For 10 crystals that contain lutetium, we calculated the minimum direct gaps with mBJ in VASP, and the results are listed in the table. Before these calculations, the structures had been relaxed with PBEsol, which is not the method used for the values here. One column is not a result of the calculations at all: the mean atomic mass is given by the formula.

| crystal | structure | mean atomic mass (u) | minimum direct gap (eV) |
|---|---|---|---|
| LuPtSb | half-Heusler | 163.94 | 0.253 |
| LuPdSb | half-Heusler | 134.38 | 1.027 |
| LuNiSb | half-Heusler | 118.47 | 1.155 |
| Lu8Te3SO8 | P4/mmm | 97.13 | 2.711 |
| LuTaO4 | P-4m2 | 69.99 | 3.837 |
| LuGa2InO6 | R3 | 52.52 | 4.663 |
| LuScO3 | R3m | 53.58 | 4.962 |
| LuYO3 | R3c | 62.37 | 6.675 |
| LuPO4 | P2_1/c | 44.99 | 8.195 |
| LuPO4 | P6_422 | 44.99 | 8.603 |

Of all the crystals listed, LuPO4 (P6_422) has the largest minimum direct gap (8.603 eV) and LuPtSb the smallest (0.253 eV). Here mean atomic mass and minimum direct gap tend to go in opposite directions: where the mean atomic mass is higher, the minimum direct gap is mostly smaller.

A counterexample is LuYO3, which has a higher mean atomic mass than LuGa2InO6 (62.37 u against 52.52 u) and still a minimum direct gap that is larger (6.675 eV against 4.663 eV). Among the crystals that contain oxygen, of which there are 7, the minimum direct gap averages 5.664 eV. The rest of the table averages 0.812 eV.